# Films with (100) faces: net spin moment per atom, surface energy and mean nearest-neighbour distance

Below are the calculated net spin moment per atom, surface energy and mean nearest-neighbour distance of 9 films with (100) faces. The calculations used PBE as implemented in Quantum ESPRESSO.

| crystal | crystal structure | film | net moment per atom (μB) | surface energy (J/m²) | mean nearest-neighbour distance (Å) |
|---|---|---|---|---|---|
| VPO4(100) | I-4 | 7.9 Å | 0.33 | 0.65 | 1.61 |
| VO2(100) | P4_2/mnm | 4.6 Å | 0.33 | 0.58 | 1.80 |
| MnO2(100) | rutile | 4.5 Å | 1.00 | 0.80 | 1.82 |
| NbMnO4(100) | I-4m2 | 3.9 Å | 0.67 | 0.31 | 1.86 |
| FeCoSi2(100) | P2_1 | 4.4 Å | 0.50 | 2.11 | 2.29 |
| FeCoNi(100) | I4mm | 6.2 Å | 1.77 | 2.34 | 2.41 |
| Fe3Co2Pd(100) | Cmmm | 4.0 Å | 2.20 | 1.90 | 2.44 |
| MnAlGe(100) | P4/nmm | 9.7 Å | 0.79 | 1.35 | 2.51 |
| FePd3(100) | Pmmn | 8.9 Å | 1.04 | 1.44 | 2.66 |

There is a general tendency for a larger net spin moment per atom to go with a larger mean nearest-neighbour distance. A departure from this pattern is seen for MnO2(100) and FeCoSi2(100). Their net spin moments per atom are 1.00 μB and 0.50 μB, so MnO2(100) has the larger net spin moment per atom, but the mean nearest-neighbour distances are 1.82 Å and 2.29 Å, so the mean nearest-neighbour distance of MnO2(100) is smaller. Likewise, FeCoNi(100) has the larger net spin moment per atom when set against MnAlGe(100), at 1.77 μB versus 0.79 μB, while its mean nearest-neighbour distance, at 2.41 Å, is smaller than the 2.51 Å of MnAlGe(100).